### Table of distance to the site's neighbours, substitution energy and maximum atomic spin moment for scandium-doped crystals

The distance to the site's neighbours, substitution energy and maximum atomic spin moment shown here were obtained from r2SCAN calculations in the unnamed plane-wave code for 10 scandium-doped crystals.

```
crystal    crystal structure                      defect  mean distance to neighbours (Å)  substitution energy (eV)  max. spin moment of an atom (μB)
SrHfO3                  Pnma  Sc-doped, cell of 40 atoms                             2.10                       3.2                              0.09
HfGeO4                I4_1/a  Sc-doped, cell of 24 atoms                             2.22                       3.0                              0.08
CaClF               P6_3/mmc  Sc-doped, cell of 24 atoms                             2.12                       2.1                              0.52
Sr2Ti3O8                C2/m  Sc-doped, cell of 26 atoms                             2.11                       1.8                              0.20
Sr3V2O8                 R-3m  Sc-doped, cell of 52 atoms                             2.21                       1.8                              0.12
CaAl2O4               P2_1/m  Sc-doped, cell of 28 atoms                             2.38                       1.6                              0.60
LiLa2FeO6                R-3  Sc-doped, cell of 40 atoms                             2.47                       1.5                              2.45
CaWO4                 I4_1/a  Sc-doped, cell of 48 atoms                             2.27                       1.2                              0.19
CaMoO4                I4_1/a  Sc-doped, cell of 48 atoms                             2.27                       0.6                              0.23
Co                       fcc  Sc-doped, cell of 27 atoms                             2.58                       0.3                              1.96
```

When the crystals were compared, those with a higher substitution energy mostly had a smaller distance to the site's neighbours. The trend was broken by Sc-doped HfGeO4 and Sc-doped Sr2Ti3O8: although the substitution energy of Sc-doped HfGeO4 (3.0 eV) was higher than that of Sc-doped Sr2Ti3O8 (1.8 eV), its distance to the site's neighbours (2.22 Å) was larger than that of Sc-doped Sr2Ti3O8 (2.11 Å). Sc-doped LiLa2FeO6 and Sc-doped CaMoO4 likewise went against the tendency. In our results Sc-doped LiLa2FeO6 showed the higher substitution energy (1.5 eV versus 0.6 eV) together with a larger distance to the site's neighbours (2.47 Å versus 2.27 Å). At the top end, the substitution energy of Sc-doped SrHfO3 was 3.2 eV. At the bottom end was Sc-doped Co, with a substitution energy of 0.3 eV. Only neutral defects were considered, with energies given relative to exchanging atoms with the pure elements.